Survey of density of states near the Fermi level, mean nearest-neighbour distance and work function across films that contain bismuth

Below are 13 films that contain bismuth. For each, the density of states near the Fermi level, mean nearest-neighbour distance and work function were calculated with PBEsol, using SIESTA 5.4.2.

| crystal | crystal structure | film | DOS within 0.2 eV of the Fermi level (states/eV per atom) | mean nearest-neighbour distance (Å) | work function (eV) |
|---|---|---|---|---|---|
| Ni4Au2SnBi(110) | – | 9 Å, Bi at the surface | 0.66 | 2.586 | 4.4 |
| GaInBiSb(11-20) | R3m | 6.8 Å | 0.09 | 2.758 | 4.3 |
| NiPdBi2(11-20) | P-3m1 | 8.5 Å | 0.60 | 2.654 | 4.3 |
| LaFe2BiP(101) | – | 7 Å, Bi at the surface | 0.63 | 2.432 | 4.2 |
| PtBi(10-10) | NiAs type | 11.3 Å | 0.49 | 2.783 | 4.1 |
| PdBi2(110) | C2/m | 8.2 Å | 0.54 | 2.786 | 4.1 |
| ScBi(001) | rock salt | 14.9 Å | 0.18 | 2.935 | 4.0 |
| KMg3Hg2Bi3(100) | – | 7 Å, Hg at the surface | 0.68 | 3.045 | 4.0 |
| LiBi2(010) | Cmcm | 15.3 Å | 0.45 | 3.155 | 3.7 |
| LiLaBi2(100) | P4/nmm | 9.1 Å | 0.51 | 2.962 | 3.5 |
| Al3Cu5Bi2(110) | – | 10 Å, Bi at the surface | 0.40 | 2.566 | 3.4 |
| NaBi(110) | P4/mmm | 19.2 Å | 0.53 | 3.308 | 2.9 |
| NaYBi(100) | I4/mmm | 7.2 Å | 0.88 | 3.141 | 2.9 |

The mean nearest-neighbour distance and the work function tend to move in opposite directions. Where the mean nearest-neighbour distance is larger, the work function is mostly smaller. Compare PdBi2(110) and Al3Cu5Bi2(110). The mean nearest-neighbour distance of PdBi2(110) is larger, at 2.786 Å against 2.566 Å. Yet its work function is larger: 4.1 eV against 3.4 eV. Take Ni4Au2SnBi(110), with a mean nearest-neighbour distance of 2.586 Å, and Al3Cu5Bi2(110), with 2.566 Å. The two are close. The work function, at 4.4 eV and 3.4 eV, is not.